# Data on films with (111) faces: maximum atomic spin moment, density of states near the Fermi level and work function

Each of the 11 films with (111) faces below appears with its maximum atomic spin moment, density of states near the Fermi level and work function, computed with PBEsol in VASP 6.6.1.

| crystal | crystal structure | film | max. spin moment of an atom (μB) | DOS within 0.2 eV of the Fermi level (states/eV per atom) | work function (eV) |
|---|---|---|---|---|---|
| Ni2Au(111) | – | 7 Å, Ni at the surface | 0.7 | 2.172 | 4.87 |
| Fe3Ni(111) | – | 8 Å, Fe at the surface | 2.6 | 1.257 | 5.07 |
| Fe3Pt(111) | – | 11 Å, Fe at the surface | 2.8 | 1.240 | 5.04 |
| AlFe3(111) | Cu3Au type | 4.2 Å | 2.4 | 1.147 | 4.91 |
| Mn2Ni3Pd3(111) | – | 8 Å, Pd at the surface | 3.4 | 1.122 | 5.20 |
| Fe6AuPt(111) | – | 8 Å, Au at the surface | 2.7 | 1.104 | 5.03 |
| Fe3Ge(111) | Cu3Au type | 4.1 Å | 2.3 | 1.092 | 4.81 |
| FeCu(111) | – | 8 Å, Fe at the surface | 2.6 | 1.020 | 5.24 |
| MnPt3(111) | – | 9 Å, Mn at the surface | 3.9 | 0.985 | 5.33 |
| Fe2Ni3Pt3(111) | – | 8 Å, Pt at the surface | 2.9 | 0.818 | 5.49 |
| Rb2OsBr6(111) | Fm-3m | 17.9 Å | 1.4 | 0.579 | 5.05 |

Crystals with a larger work function mostly have a larger maximum atomic spin moment as well. Compared with Fe3Pt(111), FeCu(111) has the larger work function (5.24 eV against 5.04 eV), but its maximum atomic spin moment, 2.6 μB, is smaller than the 2.8 μB of Fe3Pt(111). With almost equal work function, 5.04 eV for Fe3Pt(111) and 5.05 eV for Rb2OsBr6(111), the two differ clearly in maximum atomic spin moment: 2.8 μB against 1.4 μB.